Calculated outward shift of the neighbours and defect formation energy of bismuth vacancies

MACE-MPA-0+D3(BJ) calculations in MACE give the outward shift of the neighbours and defect formation energy of the 11 bismuth vacancies listed here.

| crystal | crystal structure | defect | mean outward shift of neighbours (Å) | defect formation energy (eV) |
|---|---|---|---|---|
| Bi2SO2 | I4/mmm | Bi vacancy, cell of 24 atoms | 0.14 | 5.030 |
| Bi2SeO2 | I4/mmm | Bi vacancy, cell of 24 atoms | 0.17 | 4.345 |
| YPtBi | half-Heusler | Bi vacancy, cell of 23 atoms | 0.05 | 3.437 |
| BiTeI | P3m1 | Bi vacancy, cell of 26 atoms | 0.00 | 2.446 |
| BiSbSe3 | – | Bi vacancy, sheet, cell of 19 atoms | −0.12 | 2.073 |
| Bi4Te3S3 | C2/m | Bi vacancy (site 1 of 2), cell of 29 atoms | 0.02 | 1.969 |
| InBi4SbTe9 | P1 | Bi vacancy (site 4 of 4), cell of 29 atoms | −0.05 | 1.780 |
| BiTe | P-3m1 | Bi vacancy (site 2 of 3), cell of 35 atoms | −0.02 | 1.402 |
| Bi3Te2Se | P3m1 | Bi vacancy (site 2 of 6), cell of 35 atoms | −0.07 | 1.269 |
| Bi5SbTe5Se | P3m1 | Bi vacancy (site 1 of 5), cell of 35 atoms | −0.08 | 1.267 |
| BiCl | C2/m | Bi vacancy (3-fold site), cell of 23 atoms | −0.34 | −0.440 |

In most cases, the crystals with the higher defect formation energy also have the larger outward shift of the neighbours. Against this tendency, the Bi vacancy in BiSbSe3 has a higher defect formation energy than the Bi vacancy in BiTe (2.073 eV against 1.402 eV) and yet a smaller outward shift of the neighbours (−0.12 Å against −0.02 Å). The outward shift of the neighbours is largest for the Bi vacancy in Bi2SeO2 and smallest for the Bi vacancy in BiCl, at 0.17 Å and −0.34 Å.